Computed Poisson's ratio, shear modulus and longitudinal speed of sound for crystals of four elements

The following table holds Poisson's ratio, shear modulus and longitudinal speed of sound of 12 crystals of four elements, as computed with PET-OMat-S in UPET. The mean atomic mass is not a calculated result. It follows directly from the formula.

```
crystal	Poisson's ratio	mean atomic mass (u)	shear modulus (GPa)	longitudinal speed of sound (km/s)
CoNiRu2Si8 (P2/m)	0.40	45	34.2	6.17
Cu3Au4PdSn4 (C2/m)	0.38	130	23.8	3.29
Pd4Ge2SnPb (P2_1)	0.36	112	32.8	3.84
Hg3SnTe2S2 (P4/mmm)	0.35	130	15.4	2.90
Mg3ZnSe3S (R3m)	0.33	51	18.8	4.71
ZnHgTeSe (P3m1)	0.33	118	15.7	3.08
ScAl2Ga3N6 (P31m)	0.27	33	92.5	7.97
AlGa2InSb4 (Amm2)	0.26	96	24.2	3.87
Al3GaSb3P (R3m)	0.26	68	30.9	4.80
Al3GaSbAs3 (R3m)	0.25	62	36.1	5.12
CrMoCN (P-6m2)	0.24	43	213.1	8.96
TaCr2CN2 (P3m1)	0.24	54	203.9	7.76
```

The table shows the mean atomic mass mostly running against the longitudinal speed of sound: higher longitudinal speed of sound, lower mean atomic mass. Not every pair follows the pattern. For Al3GaSbAs3 and Mg3ZnSe3S, the longitudinal speeds of sound are 5.12 km/s and 4.71 km/s, so Al3GaSbAs3 has the higher longitudinal speed of sound, yet the mean atomic masses are 62 u and 51 u, and the mean atomic mass of Al3GaSbAs3 is the higher one. We split the table: 3 crystals contain nitrogen and average 8.23 km/s for the longitudinal speed of sound, the remaining ones 4.20 km/s. The longitudinal speed of sound is highest for CrMoCN (8.96 km/s) and lowest for Hg3SnTe2S2 (2.90 km/s).